**Calculated density, formation energy and mean nearest-neighbour distance of crystals that contain zinc**

The table lists the density, formation energy and mean nearest-neighbour distance of 8 crystals that contain zinc. The values were calculated with MACE-MPA-0 in MACE 0.3.16.

```
crystal                density (g/cm³)  formation energy (eV/atom)  mean nearest-neighbour distance (Å)
MgZn7O8 (Pm)                       5.1                      −1.717                               2.0003
Mg5ZnO6 (Amm2)                     3.5                      −2.578                               2.0154
ZnBeS2 (P3m1)                      3.3                      −0.885                               2.1759
ZnCo2S4 (spinel)                   4.6                      −0.496                               2.2814
MgZn2CdO4 (C2)                     4.9                      −1.730                               2.0074
ZnGaAu (half-Heusler)              9.5                      −0.211                               2.6579
Zn7Se6S (Imm2)                     4.9                      −0.735                               2.4513
ZnCu3 (Pmmm)                       8.5                      −0.054                               2.5844
```

Of the crystals in the table, ZnCu3 has the highest formation energy, at −0.054 eV/atom. Mg5ZnO6 has the lowest, at −2.578 eV/atom. Crystals with a larger mean nearest-neighbour distance mostly have a higher formation energy as well.

Compare Mg5ZnO6 and MgZn7O8. The mean nearest-neighbour distance is 2.0154 Å for Mg5ZnO6 and 2.0003 Å for MgZn7O8. The formation energy is −2.578 eV/atom for Mg5ZnO6 and −1.717 eV/atom for MgZn7O8. So Mg5ZnO6 has the larger mean nearest-neighbour distance but the lower formation energy. The 3 crystals that contain oxygen have a mean formation energy of −2.008 eV/atom. The others have a mean of −0.476 eV/atom.